### On the transverse speed of sound, elastic constant C44, bulk modulus and volume per atom of crystals of three elements

The table below lists the transverse speed of sound, elastic constant C44, bulk modulus and volume per atom of 17 crystals of three elements. All values were calculated with PBE using SIESTA 5.4.2.

\begin{tabular}{lrrrr}
\hline
crystal & transverse speed of sound (km/s) & C44 (GPa) & bulk modulus (GPa) & volume per atom (Å³) \\
\hline
KTlI2 (P-3m1) & 1.06 & 10 & 16 & 44.39 \\
InTlTe2 (I4/mcm) & 1.21 & 9 & 22 & 34.35 \\
Ga2HgSe4 (I-4) & 1.73 & 23 & 33 & 27.43 \\
Sc2Te2Se (P-6m2) & 1.92 & 14 & 49 & 31.16 \\
Al3As2P (I-4m2) & 3.65 & 54 & 71 & 22.94 \\
KCoF3 (cubic perovskite) & 2.88 & 30 & 78 & 13.69 \\
Ti2PI (P-6m2) & 3.07 & 63 & 81 & 19.31 \\
LuMgHg2 (Heusler) & 1.78 & 52 & 96 & 21.13 \\
LiNbO3 (R3c) & 3.02 & 31 & 103 & 10.98 \\
ZrCu2Hg (Heusler) & 2.38 & 93 & 136 & 16.16 \\
ScInO3 (R3c) & 3.50 & 65 & 158 & 12.72 \\
ScInO3 (R32) & 3.47 & 64 & 159 & 12.75 \\
TiInO3 (cubic perovskite) & 3.49 & 67 & 175 & 12.06 \\
Al2FeRh (Heusler) & 4.01 & 125 & 190 & 12.76 \\
TiTaRu2 (Heusler) & 2.52 & 87 & 235 & 15.40 \\
HfMoN2 (P-6m2) & 3.97 & 171 & 289 & 11.00 \\
TaMoC2 (P-3m1) & 4.13 & 217 & 321 & 11.15 \\
\hline
\end{tabular}

As a rule, though not without exceptions, the crystals with the higher bulk moduli are also those with the higher elastic constants C44. An exception is provided by LiNbO3 and Al3As2P. The bulk modulus is higher for LiNbO3, at 103 GPa compared with 71 GPa, yet the elastic constant C44 of LiNbO3 is lower, at 31 GPa compared with 54 GPa. Another deviation is observed for ScInO3 (R32) and ZrCu2Hg. Of the two, the higher bulk modulus belongs to ScInO3 (R32), at 159 GPa against 136 GPa, whereas the elastic constant C44 of ScInO3 (R32) is lower, at 64 GPa against 93 GPa. The values of the bulk modulus extend from 16 GPa, obtained for KTlI2, up to 321 GPa, obtained for TaMoC2.